# Computed effective electron mass and band gap across crystals of space group Cm that contain oxygen

Calculations with PW91, carried out in SIESTA 5.4.2, give the effective electron mass and band gap of the 8 crystals of space group Cm that contain oxygen listed below. Structural relaxation had already been done with PBE, and the calculations use those structures. Unlike the other columns, the mean atomic mass is not calculated but follows directly from the formula.

| crystal | electron mass (mₑ) | mean atomic mass (u) | band gap (eV) |
|---|---|---|---|
| ZnSn2PbO6 | 0.4 | 60.60 | 1.9 |
| In2Cd3GeO8 | 0.1 | 54.82 | 0.3 |
| MgZnSn2O6 | 0.2 | 42.31 | 1.6 |
| Ga3InO6 | 0.2 | 42.00 | 1.5 |
| AlInO3 | 0.2 | 37.96 | 1.5 |
| ScGa3O6 | 0.3 | 35.01 | 2.4 |
| AlGa3O6 | 0.3 | 33.21 | 2.4 |
| MgZnO2 | 0.3 | 30.42 | 2.0 |

In most cases, a crystal with a larger band gap also has a larger effective electron mass. Compared with ZnSn2PbO6, ScGa3O6 has the larger band gap (2.4 eV against 1.9 eV). Even so, its effective electron mass is smaller: 0.3 mₑ against 0.4 mₑ. A mean band gap of 1.1 eV is found for the 3 crystals that contain indium, compared with 2.1 eV for the others. With PW91, calculated band gaps tend to fall below the measured values.